## Calculated density and mean nearest-neighbour distance of elemental crystals

Each row holds one of 16 elemental crystals. The columns give the density and mean nearest-neighbour distance, calculated with SevenNet-l3i5 in SevenNet.

| crystal | density (g/cm³) | mean nearest-neighbour distance (Å) |
|---|---|---|
| Hf (hcp) | 13.19 | 3.14 |
| Si (Ia-3) | 2.53 | 2.33 |
| Cu (bcc) | 8.90 | 2.49 |
| Pd (Cmcm) | 10.82 | 2.69 |
| Au (hcp) | 17.99 | 2.91 |
| S (Cmmm) | 3.13 | 2.52 |
| Dy (hcp) | 8.43 | 3.52 |
| Si (I-43m) | 2.07 | 2.36 |
| Ni (bcc) | 8.97 | 2.42 |
| Pd (I4/mmm) | 11.28 | 2.74 |
| V (hcp) | 6.09 | 2.61 |
| Ru (bcc) | 12.14 | 2.62 |
| Pd (bcc) | 11.29 | 2.73 |
| Ru (hcp) | 12.04 | 2.67 |
| Ta (fcc) | 15.94 | 2.99 |
| Mn (P4_132) | 8.34 | 2.36 |

The largest value of the density is 17.99 g/cm³, for Au. The smallest is 2.07 g/cm³, for Si (I-43m). Crystals with a larger mean nearest-neighbour distance mostly have a higher density as well. This is a tendency, and exceptions occur. Dy and Ru (bcc) go against this tendency. Dy has the larger mean nearest-neighbour distance of the two (3.52 Å against 2.62 Å). Yet its density is lower (8.43 g/cm³ against 12.14 g/cm³).